# Results for nitrogen vacancies: maximum shift of a host atom and defect formation energy

Scope: 13 nitrogen vacancies. Quantities: maximum shift of a host atom and defect formation energy. Method: PET-MAD-S 1.6, run in UPET.

| crystal | crystal structure | defect | max. shift of a host atom (Å) | defect formation energy (eV) |
|---|---|---|---|---|
| Ti4C3N | R-3m | N vacancy, cell of 31 atoms | 0.068 | 2.968 |
| ZrWN2 | P-6m2 | N vacancy (next to 2 W and 3 Zr), cell of 31 atoms | 0.233 | 1.179 |
| ZrHfTiN3 | Imm2 | N vacancy (site 3 of 3), cell of 29 atoms | 0.047 | 3.109 |
| Hf5N5O2 | C2/m | N vacancy (site 2 of 3), cell of 35 atoms | 0.069 | 4.517 |
| YSc2N3 | P-3m1 | N vacancy (next to 6 Sc), cell of 23 atoms | 0.079 | 4.345 |
| Hf3Ti2N5 | R-3m | N vacancy (site 1 of 3), cell of 39 atoms | 0.067 | 3.158 |
| Ga2PN | P3m1 | N vacancy, cell of 35 atoms | 0.541 | 1.974 |
| Ga4AsPN2 | P3m1 | N vacancy (site 2 of 2), cell of 31 atoms | 0.481 | 2.235 |
| Ga4P3N | P-43m | N vacancy, cell of 31 atoms | 0.146 | 2.667 |
| ZrNbN2 | P-3m1 | N vacancy (next to 6 Zr), cell of 31 atoms | 0.033 | 3.685 |
| Hf2CN | R-3m | N vacancy, cell of 27 atoms | 0.046 | 3.723 |
| Si3Ge3N8 | Imm2 | N vacancy (site 2 of 4), cell of 27 atoms | 0.191 | 2.692 |
| Hf2NbMoN4 | P-6m2 | N vacancy (next to 3 Hf and 3 Nb), cell of 31 atoms | 0.047 | 2.876 |

Of all entries, the N vacancy in Hf5N5O2 has the highest defect formation energy (4.517 eV). The lowest belongs to the N vacancy in ZrWN2 (1.179 eV). Most crystals with a larger maximum shift of a host atom show a lower defect formation energy. One exception is the N vacancy in YSc2N3 against the N vacancy in Hf2NbMoN4: the N vacancy in YSc2N3 has the larger maximum shift of a host atom (0.079 Å against 0.047 Å), yet its defect formation energy is higher (4.345 eV against 2.876 eV). Likewise, the N vacancy in Hf5N5O2 and the N vacancy in ZrHfTiN3 do not follow the tendency: although the maximum shift of a host atom of the N vacancy in Hf5N5O2 (0.069 Å) is larger than that of the N vacancy in ZrHfTiN3 (0.047 Å), the defect formation energy of the N vacancy in Hf5N5O2 (4.517 eV) is higher than that of the N vacancy in ZrHfTiN3 (3.109 eV). The N vacancy in Ti4C3N and the N vacancy in Hf5N5O2 have nearly the same maximum shift of a host atom (0.068 Å and 0.069 Å) but clearly different defect formation energies (2.968 eV and 4.517 eV).

Conventions: neutral defects, atoms exchanged with the pure elements.